### Calculated work function and density of states near the Fermi level of films that contain gold

This section reports calculated work function and density of states near the Fermi level for 6 films that contain gold. All values were obtained with PBEsol+SOC as implemented in GPAW. All calculations were performed on structures that had been relaxed beforehand with PBE.

| crystal | film | work function (eV) | DOS within 0.2 eV of the Fermi level (states/eV per atom) |
|---|---|---|---|
| GaAuGe(111) | 7 Å, Ge at the surface | 4.519 | 0.5 |
| AgAu5(100) | 14 Å, Au at the surface | 5.138 | 0.3 |
| GaInAu(111) | 7 Å, In at the surface | 3.917 | 0.4 |
| ScAu2(001) | 13 Å, Au at the surface | 4.928 | 0.6 |
| AlGaAu(111) | 7 Å, Al at the surface | 4.243 | 0.4 |
| Ga2Au(111) | 7 Å, Ga at the surface | 4.198 | 0.4 |

The largest work function in the table belongs to AgAu5(100) (5.138 eV), the smallest to GaInAu(111) (3.917 eV). For the crystals listed, the work function gives no reliable indication of the density of states near the Fermi level.